Crystals that contain selenium compared by Poisson's ratio and elastic constant C33

Values: Poisson's ratio and elastic constant C33 of 9 crystals that contain selenium, obtained from PET-MAD-S 1.6 calculations run in UPET.

```json
[
  {"crystal": "NaLaTeSe (R3m)", "Poisson's ratio": 0.2384, "C33 (GPa)": 43.7},
  {"crystal": "Cu2HgSiSe4 (I-42m)", "Poisson's ratio": 0.3233, "C33 (GPa)": 78.5},
  {"crystal": "Li2CdSiSe4 (I-4)", "Poisson's ratio": 0.3043, "C33 (GPa)": 49.5},
  {"crystal": "Ge5SnTeSe5 (P3m1)", "Poisson's ratio": 0.2209, "C33 (GPa)": 24.5},
  {"crystal": "Mg5TeSe2S2 (I4mm)", "Poisson's ratio": 0.2247, "C33 (GPa)": 74.8},
  {"crystal": "Al4GeSb2Se (I-42m)", "Poisson's ratio": 0.2647, "C33 (GPa)": 87.6},
  {"crystal": "HfSiSe (P4/nmm)", "Poisson's ratio": 0.2091, "C33 (GPa)": 64.3},
  {"crystal": "LiInSe2 (P3m1)", "Poisson's ratio": 0.3105, "C33 (GPa)": 45.1},
  {"crystal": "Cd2HgSeS2 (I-4m2)", "Poisson's ratio": 0.3823, "C33 (GPa)": 62.0}
]
```

Of all entries, Cd2HgSeS2 has the highest Poisson's ratio, at 0.3823, while HfSiSe has the lowest, at 0.2091. The Poisson's ratio does not follow the elastic constant C33 in any clear way here. The 3 crystals that contain tellurium have a mean Poisson's ratio of 0.2280, the others one of 0.2990. These calculations do not show whether all of these crystals can be made. Some exist only on paper.